The following values are calculated, not measured: shear modulus, bulk modulus and formation energy for 10 crystals that contain lanthanum, obtained with r2SCAN in VASP 6.6.1.

```
crystal	structure	shear modulus (GPa)	bulk modulus (GPa)	formation energy (eV/atom)
La3Mg	Cu3Au type	19.77	30.1	-0.0447
ThLaAg4	P6/mmm	23.68	69.6	-0.2160
La3Al	Cu3Au type	20.40	38.8	-0.2232
La3Pb	Cu3Au type	21.08	42.5	-0.4939
LaH2	fluorite	37.11	64.5	-0.7489
LaTe	CsCl type	27.79	60.5	-1.6801
LaAlPbO4	I4mm	55.92	157.8	-2.8660
LaNbO3	cubic perovskite	35.95	199.6	-3.0270
LaO	rock salt	68.22	135.2	-3.1212
LaYO3	P3m1	37.78	132.7	-3.7917
```

Of the crystals listed, LaO has the highest shear modulus, at 68.22 GPa, while La3Mg has the lowest, at 19.77 GPa. On the whole, the shear modulus runs against the formation energy: where the formation energy is higher, the shear modulus is usually lower. Compare ThLaAg4 with La3Al. The formation energy is -0.2160 eV/atom for ThLaAg4 and -0.2232 eV/atom for La3Al, so it is higher for ThLaAg4, yet the shear modulus of ThLaAg4, 23.68 GPa, is higher than the 20.40 GPa of La3Al.